## A comparison of crystals that contain aluminium by mean nearest-neighbour distance and formation energy

For this report I calculated the mean nearest-neighbour distance and formation energy of 7 crystals that contain aluminium with SevenNet-l3i5, using SevenNet, and the results are collected in the table. I added the mean atomic mass for comparison. It is taken from the formula and is not an output of the calculations.

| crystal | mean atomic mass (u) | mean nearest-neighbour distance (Å) | formation energy (eV/atom) |
|---|---|---|---|
| LuAlGa2O6 (R3) | 43.74 | 1.95 | -2.530 |
| YScAlN3 (P2_1) | 33.81 | 2.00 | -1.549 |
| AlGaIn3As3N2 (Cm) | 69.39 | 2.20 | -0.149 |
| LaAlS3 (cubic perovskite) | 52.41 | 2.54 | -1.427 |
| Al5Ga3Au4 (P-43m) | 94.33 | 2.64 | -0.362 |
| AlAgPtIr (P4mm) | 130.54 | 2.67 | -0.282 |
| Li3Al (I4/mmm) | 11.95 | 2.84 | -0.090 |

I found the highest formation energy for Li3Al, at -0.090 eV/atom, while the lowest belongs to LuAlGa2O6, at -2.530 eV/atom. As far as I can see, the mean nearest-neighbour distance tends to be larger where the formation energy is higher, with some exceptions. I noticed at least one case that does not fit. With -0.149 eV/atom, the formation energy of AlGaIn3As3N2 is higher than the -0.362 eV/atom of Al5Ga3Au4, but the mean nearest-neighbour distance of AlGaIn3As3N2 is smaller, at 2.20 Å against 2.64 Å.